# Computed volume per atom and density of states near the Fermi level for crystals that contain carbon

Using VASP, r2SCAN calculations were carried out for 7 crystals that contain carbon. The table holds their calculated volume per atom and density of states near the Fermi level. Unlike the other columns, the mean atomic mass came from the formula rather than from the calculations.

```json
[
  {"crystal": "HfC", "structure": "P6_3/mmc", "volume per atom (Å³)": 14.71, "mean atomic mass (u)": 95.25, "DOS within 0.2 eV of the Fermi level (states/eV per atom)": 0.07},
  {"crystal": "Si3C", "structure": "C2/m", "volume per atom (Å³)": 14.78, "mean atomic mass (u)": 24.07, "DOS within 0.2 eV of the Fermi level (states/eV per atom)": 0.07},
  {"crystal": "NbVCN", "structure": "P3m1", "volume per atom (Å³)": 9.86, "mean atomic mass (u)": 42.47, "DOS within 0.2 eV of the Fermi level (states/eV per atom)": 0.51},
  {"crystal": "Ta2Nb4C3", "structure": "C2/m", "volume per atom (Å³)": 14.02, "mean atomic mass (u)": 85.51, "DOS within 0.2 eV of the Fermi level (states/eV per atom)": 0.24},
  {"crystal": "HfTaWC3", "structure": "I4mm", "volume per atom (Å³)": 11.24, "mean atomic mass (u)": 96.55, "DOS within 0.2 eV of the Fermi level (states/eV per atom)": 0.31},
  {"crystal": "Ti4CN2", "structure": "I4/mmm", "volume per atom (Å³)": 11.04, "mean atomic mass (u)": 33.07, "DOS within 0.2 eV of the Fermi level (states/eV per atom)": 0.59},
  {"crystal": "MgNi3C", "structure": "Pm-3m", "volume per atom (Å³)": 10.84, "mean atomic mass (u)": 42.48, "DOS within 0.2 eV of the Fermi level (states/eV per atom)": 0.84}
]
```

Where the density of states near the Fermi level was higher, the volume per atom was usually smaller. Ti4CN2 (density of states near the Fermi level 0.59 states/eV per atom, volume per atom 11.04 Å³) and NbVCN (density of states near the Fermi level 0.51 states/eV per atom, volume per atom 9.86 Å³) did not fit: the crystal with the higher density of states near the Fermi level had the larger volume per atom. Across the table, the volume per atom ranged from 9.86 Å³ for NbVCN to 14.78 Å³ for Si3C.